### Calculated ionisation energy and minimum direct gap for films with (001) faces

This table lists ionisation energy and minimum direct gap for 10 films with (001) faces, all calculated with PBE in GPAW. The structures themselves were relaxed beforehand with PBEsol.

```
crystal       crystal structure                     film  ionisation energy (eV)  minimum direct gap (eV)
GeSnO4(001)             P-42_1m                    6.1 Å                    7.85                      1.5
LiInO2(001)            I4_1/amd                    9.3 Å                    5.21                      1.7
MgGeO3(001)                C2/c                    7.6 Å                    6.56                      2.0
Ta2NbN5(001)                  –  10 Å, Nb at the surface                    4.57                      1.4
Si3Ge(001)                 P2/m          6.7 Å, H-capped                    4.52                      1.2
SiGeSn(001)                C2/m         10.6 Å, H-capped                    4.55                      0.9
Si5S2O8(001)                  –    9 Å, S at the surface                    7.06                      3.0
Li4NF(001)               I4_1/a                    4.9 Å                    2.50                      0.8
RbSO2F(001)              P2_1/m                   20.4 Å                    6.04                      4.1
HfTiO4(001)                P2/c                    5.0 Å                    5.97                      2.7
```

In most cases, a crystal with a higher ionisation energy also has a larger minimum direct gap. One exception is GeSnO4(001) against RbSO2F(001): GeSnO4(001) has the higher ionisation energy (7.85 eV versus 6.04 eV), but its minimum direct gap is smaller, 1.5 eV versus 4.1 eV. RbSO2F(001) has the largest minimum direct gap here, 4.1 eV. At the other end is Li4NF(001), with 0.8 eV. The 6 crystals that contain oxygen have a mean minimum direct gap of 2.5 eV, the rest 1.1 eV. With ionisation energy at 6.04 eV and 5.97 eV, RbSO2F(001) and HfTiO4(001) are practically twins there, but not in minimum direct gap, where they have 4.1 eV and 2.7 eV.